This table records the calculated formation energy, density and mean nearest-neighbour distance for 8 crystals that contain tungsten. All calculations were done with PBE in the unnamed plane-wave code.

```
crystal    structure  formation energy (eV/atom)  density (g/cm³)  mean nearest-neighbour distance (Å)
NbCrW2As2       P4mm                     -0.0463            11.49                                2.614
ZrWAs2O2          Cm                     -1.1770             6.25                                2.145
W2TeO9          Imma                     -1.6678             5.84                                1.905
WSiGe           Pmmn                     -0.1155            10.83                                2.642
WO2           P2_1/c                     -1.5868            11.73                                2.038
AlWN2           P3m1                     -0.3609            10.16                                2.069
Nb2WMoO8        C2/m                     -2.1663             7.06                                2.007
CsLiWO4        F-43m                     -2.2927             4.12                                2.059
```

On the whole, the formation energy was higher where the mean nearest-neighbour distance was larger, although the tendency was not strict. CsLiWO4 did not follow this tendency. Its mean nearest-neighbour distance was larger than that of W2TeO9 (2.059 Å against 1.905 Å), yet its formation energy was lower, at -2.2927 eV/atom against -1.6678 eV/atom.